Calculated mean nearest-neighbour distance, work function and density of states near the Fermi level for films that contain silver

This covers 20 films that contain silver. For each one the table gives mean nearest-neighbour distance, work function and density of states near the Fermi level, calculated with PBE in Quantum ESPRESSO.

| crystal | crystal structure | film | mean nearest-neighbour distance (Å) | work function (eV) | DOS within 0.2 eV of the Fermi level (states/eV per atom) |
|---|---|---|---|---|---|
| Y3AgAu(100) | – | 8 Å, Au at the surface | 2.9767 | 3.4 | 1.355 |
| AgAu4(001) | Immm | 14.7 Å | 2.8749 | 4.9 | 0.283 |
| BaAgRhAs2(100) | I-4m2 | 4.4 Å | 2.5892 | 4.3 | 0.482 |
| VAg3(111) | Cu3Au type | 9.5 Å | 2.8587 | 4.3 | 0.995 |
| CuAgAu2Sn2(100) | Immm | 8.0 Å | 2.7133 | 4.4 | 0.350 |
| CuAgS2(010) | P2_1/c | 9.5 Å | 2.2916 | 5.5 | 0.678 |
| Ca4AgAuSi2(010) | – | 8 Å, Au at the surface | 2.7937 | 2.9 | 0.500 |
| In2Ag(10-11) | P-3m1 | 10.7 Å | 2.8863 | 4.0 | 0.417 |
| LiNi2AgP2(100) | – | 8 Å, Ag at the surface | 2.3129 | 4.9 | 0.678 |
| In3Ag2(10-10) | P-3m1 | 12.4 Å | 2.8804 | 4.0 | 0.482 |
| Al2NiCuAg(001) | – | 9 Å, Ni at the surface | 2.4221 | 4.5 | 0.359 |
| Ag3Pd(100) | Pnnm | 10.0 Å | 2.8358 | 4.6 | 0.349 |
| LiGaAgPTe(110) | – | 10 Å, Ag at the surface | 2.5564 | 4.7 | 0.300 |
| Cu2Ag3(001) | – | 10 Å, Cu at the surface | 2.7231 | 4.3 | 0.285 |
| AgW2(010) | Fmmm | 8.9 Å | 2.6871 | 4.6 | 0.713 |
| Ti2Ag(001) | I4/mmm | 12.1 Å | 2.8584 | 3.9 | 1.697 |
| Y3Ag2(100) | – | 8 Å, Ag at the surface | 2.9831 | 3.4 | 1.345 |
| Zr2Ag(001) | I4/mmm | 18.2 Å | 3.0173 | 3.7 | 1.097 |
| NiCu2Ag(10-10) | P-3m1 | 6.9 Å | 2.5071 | 4.8 | 0.724 |
| LiAg(10-10) | NiAs type | 5.1 Å | 2.7223 | 3.4 | 0.333 |

Zr2Ag(001) has the largest mean nearest-neighbour distance, at 3.0173 Å. CuAgS2(010) has the smallest, at 2.2916 Å. If you sort by work function, the mean nearest-neighbour distance mostly drops as you go. A larger work function tends to mean a smaller mean nearest-neighbour distance. BaAgRhAs2(100) and AgAu4(001) are a counterexample. With 4.9 eV against 4.3 eV, AgAu4(001) has the larger work function. But its mean nearest-neighbour distance is larger: 2.8749 Å, against 2.5892 Å for BaAgRhAs2(100).